Below are 7 crystals of space group R-3m that contain carbon with their lattice parameter a, density and formation energy. The values come from r2SCAN-L calculations in VASP.

| crystal | a (Å) | density (g/cm³) | formation energy (eV/atom) |
|---|---|---|---|
| ScNbC2 | 3.20 | 5.708 | -0.787 |
| ZrNbC2 | 3.24 | 7.142 | -0.867 |
| Al4C3 | 3.33 | 3.001 | -0.263 |
| TiNbC2 | 3.12 | 6.371 | -0.863 |
| NbVC2 | 3.08 | 6.852 | -0.574 |
| Ga4C3 | 3.38 | 5.997 | 0.426 |
| In4C3 | 3.76 | 6.837 | 0.831 |

At 3.76 Å, the lattice parameter a of In4C3 is the largest in the table. That of NbVC2, 3.08 Å, is the smallest. There is a general tendency for the formation energy to increase with the lattice parameter a.

The tendency does not hold for ZrNbC2 and NbVC2. Although ZrNbC2 has the larger lattice parameter a of the two (3.24 Å, 3.08 Å), its formation energy of -0.867 eV/atom is lower than the -0.574 eV/atom of NbVC2. The mean lattice parameter a is 3.16 Å over the 4 crystals that contain niobium and 3.49 Å over the remainder. The lattice parameter a increases steadily down the group in Al4C3 3.33 Å, Ga4C3 3.38 Å, In4C3 3.76 Å.